### Crystals that contain iron: degree of spin polarisation near the Fermi level, net spin moment per atom and density of states near the Fermi level

The following table holds 9 crystals that contain iron. For each of them the degree of spin polarisation near the Fermi level, net spin moment per atom and density of states near the Fermi level were calculated with WC, and the program used was GPAW. The crystal structures used here had been relaxed beforehand with PBE.

<table>
<tr><th>crystal</th><th>degree of spin polarisation (%)</th><th>net moment per atom (μB)</th><th>DOS within 0.2 eV of the Fermi level (states/eV per atom)</th></tr>
<tr><td>TiFeCoPt (P4mm)</td><td>67.5</td><td>0.8</td><td>0.916</td></tr>
<tr><td>LaFe3Si2 (P6/mmm)</td><td>61.0</td><td>0.6</td><td>1.138</td></tr>
<tr><td>Fe2Ni3Pt3 (Cmmm)</td><td>54.2</td><td>1.2</td><td>0.824</td></tr>
<tr><td>Fe2P (P4/nmm)</td><td>52.9</td><td>0.9</td><td>1.003</td></tr>
<tr><td>Fe3Ni2 (Immm)</td><td>48.2</td><td>1.8</td><td>0.889</td></tr>
<tr><td>Fe2TeSe (P-6m2)</td><td>41.0</td><td>1.1</td><td>1.127</td></tr>
<tr><td>AlFe2B2 (Cmmm)</td><td>8.2</td><td>0.5</td><td>0.434</td></tr>
<tr><td>FeCuP (P-62m)</td><td>5.9</td><td>0.6</td><td>0.534</td></tr>
<tr><td>Zr2FeB2 (P4/mbm)</td><td>0.8</td><td>0.1</td><td>0.380</td></tr>
</table>

The density of states near the Fermi level ranges from 0.380 states/eV per atom for Zr2FeB2 up to 1.138 states/eV per atom for LaFe3Si2. There is a tendency for the degree of spin polarisation near the Fermi level and the density of states near the Fermi level to rise together: crystals with a higher degree of spin polarisation near the Fermi level usually have a higher density of states near the Fermi level. Fe2Ni3Pt3 and Fe2TeSe go against the tendency. Although the degree of spin polarisation near the Fermi level of Fe2Ni3Pt3 is higher (54.2 % versus 41.0 %), its density of states near the Fermi level is lower than that of Fe2TeSe (0.824 states/eV per atom versus 1.127 states/eV per atom).